**Calculated density and mean nearest-neighbour distance for crystals of space group Ama2 that contain oxygen**

What follows is a table of density and mean nearest-neighbour distance for 8 crystals of space group Ama2 that contain oxygen, computed with r2SCAN in VASP.

| crystal | density (g/cm³) | mean nearest-neighbour distance (Å) |
|---|---|---|
| Ag2GePbO4 | 7.710 | 1.974 |
| GaCd2AgO4 | 6.443 | 1.993 |
| In2PbO4 | 6.417 | 2.080 |
| La2YNbO7 | 6.049 | 2.119 |
| BaMgTe2O7 | 5.653 | 1.989 |
| BaMgSe2O7 | 4.973 | 1.850 |
| BaMgS2O7 | 4.039 | 1.715 |
| CaCO3 | 2.701 | 1.503 |

- The density is highest for Ag2GePbO4 (7.710 g/cm³) and lowest for CaCO3 (2.701 g/cm³).
- The mean nearest-neighbour distance and the density mostly move together in this table, with a larger mean nearest-neighbour distance usually meaning a higher density.
- The tendency does not hold for La2YNbO7 and Ag2GePbO4. Although La2YNbO7 has a larger mean nearest-neighbour distance (2.119 Å against 1.974 Å), its density (6.049 g/cm³) is lower than that of Ag2GePbO4 (7.710 g/cm³).
- Ag2GePbO4 and BaMgTe2O7 have nearly the same mean nearest-neighbour distance (1.974 Å and 1.989 Å), but their density differs clearly: 7.710 g/cm³ against 5.653 g/cm³.
- Look at BaMgS2O7 4.039 g/cm³, BaMgSe2O7 4.973 g/cm³, BaMgTe2O7 5.653 g/cm³, where just one element goes down the periodic table within its group. The density increases throughout.